Computed values: maximum zone-centre phonon frequency without LO shift and mean nearest-neighbour distance of crystals that contain thorium

SevenNet 0.13.0 was used with SevenNet-0 to calculate the maximum zone-centre phonon frequency without LO shift and mean nearest-neighbour distance of 15 crystals that contain thorium. The table gives the results.

```
crystal            max. phonon at Γ, no LO shift (cm⁻¹)  mean nearest-neighbour distance (Å)
ThSbTe (P4/nmm)                                   122.3                                 3.24
ThKCuS3 (Cmcm)                                    305.2                                 2.58
ThLa (CsCl type)                                   31.2                                 3.52
ThOs2Si2 (I4/mmm)                                 342.3                                 2.58
ThCo2Ge2 (P4/nmm)                                 225.8                                 2.55
ThNa2F6 (P-62m)                                   442.9                                 2.30
ThAu2 (P6/mmm)                                    121.2                                 2.97
ThNi2H2 (P6/mmm)                                  777.4                                 1.91
ThNi2Ge2 (P4/nmm)                                 239.3                                 2.56
ThIr2Si2 (P4/nmm)                                 386.5                                 2.59
ThSbS (P4/nmm)                                    252.2                                 2.82
ThRbCuS3 (Cmcm)                                   308.5                                 2.60
ThGd (CsCl type)                                   52.3                                 3.46
ThCu2H2 (P6/mmm)                                 1045.3                                 2.11
ThSbSe (P4/nmm)                                   134.9                                 3.02
```

Where the maximum zone-centre phonon frequency without LO shift is higher, the mean nearest-neighbour distance is mostly smaller. Check ThIr2Si2 and ThCo2Ge2 for yourself. ThIr2Si2 has the higher maximum zone-centre phonon frequency without LO shift (386.5 cm⁻¹, against 225.8 cm⁻¹ for ThCo2Ge2), yet its mean nearest-neighbour distance (2.59 Å) is larger than that of ThCo2Ge2 (2.55 Å). The tendency fails for ThRbCuS3 and ThNi2Ge2 too. With 308.5 cm⁻¹ against 239.3 cm⁻¹, ThRbCuS3 has the higher maximum zone-centre phonon frequency without LO shift. Its mean nearest-neighbour distance, 2.60 Å, is larger than the 2.56 Å found for ThNi2Ge2. Of the crystals listed, 3 contain copper. Their maximum zone-centre phonon frequency without LO shift averages 553.0 cm⁻¹, against 260.7 cm⁻¹ for the others. Going down a group changes one element in ThSbS 252.2 cm⁻¹, ThSbSe 134.9 cm⁻¹, ThSbTe 122.3 cm⁻¹. The maximum zone-centre phonon frequency without LO shift decreases at each step. The maximum zone-centre phonon frequency without LO shift ranges from 31.2 cm⁻¹ for ThLa to 1045.3 cm⁻¹ for ThCu2H2.